For each of 9 crystals that contain silver, the table gives the density, bulk modulus and Young's modulus, computed with PET-MAD-S 1.6 using the UPET code.

```
crystal     structure  density (g/cm³)  bulk modulus (GPa)  Young's modulus (GPa)
TiAgRu2        P4/mmm            9.880              165.34                    146
In2CuAg5           Pm            9.838               83.22                     74
InCuAg5Sn          Pm            9.735               82.37                     66
Ca3Ag3SbP2      P-62m            5.357               61.30                     90
ScAgS2          I-42d            3.722               56.05                     21
BaLaAg4         F-43m            8.095               49.87                     38
AlInAg2Te4        I-4            5.572               42.96                     38
NaAgBrCl          R3m            4.337               34.49                     31
NaAg4I5          C2/m            6.065               30.29                     29
```

No crystal in the table has a density above that of TiAgRu2, which comes to 9.880 g/cm³, and none falls below that of ScAgS2, at 3.722 g/cm³. The density and the Young's modulus move together for most of these crystals, a higher density generally coming with a higher Young's modulus.

The comparison of BaLaAg4 with Ca3Ag3SbP2 goes against the trend. With 8.095 g/cm³ to 5.357 g/cm³, BaLaAg4 has the higher density, but with 38 GPa to 90 GPa, its Young's modulus is the lower of the two. Although TiAgRu2 and In2CuAg5 barely differ in density (9.880 g/cm³ and 9.838 g/cm³), their Young's modulus is clearly different (146 GPa and 74 GPa).